## Calculated minimum direct gaps for crystals that contain zinc

The table lists minimum direct gaps for 10 crystals that contain zinc, calculated with HSEsol in VASP. Structural relaxation was performed separately, with PBE. Unlike the other quantities, the mean atomic mass requires no calculation of the crystal. It is fixed by the formula.

```
crystal        structure  minimum direct gap (eV)  mean atomic mass (u)
ZnGeN2            P2_1/c                      2.7                  41.5
Zn2GeSnO6             R3                      2.8                  41.8
ZnS               P6_3mc                      3.2                  48.7
Zn2SeS                Cm                      2.6                  60.4
Zn2SeS               R3m                      2.3                  60.4
ZnSe         zinc blende                      2.1                  72.2
MgZn4Te4Se          Imm2                      2.0                  87.5
Zn3Te2Se          Cmc2_1                      1.8                  88.4
ZnPbSeS             Pmm2                      0.9                  95.9
Zn3Cd4Te6Se          R3m                      1.2                 106.5
```

The largest value of minimum direct gap is found for ZnS, the smallest for ZnPbSeS. The two values are 3.2 eV and 0.9 eV. Minimum direct gap and mean atomic mass tend to move in opposite directions in this table.

Compare ZnS (minimum direct gap 3.2 eV, mean atomic mass 48.7 u) with ZnGeN2 (minimum direct gap 2.7 eV, mean atomic mass 41.5 u). Here the crystal with the larger minimum direct gap has the higher mean atomic mass. Of the crystals in the table, 7 contain selenium. Their mean minimum direct gap is 1.8 eV, compared with 2.9 eV for the others.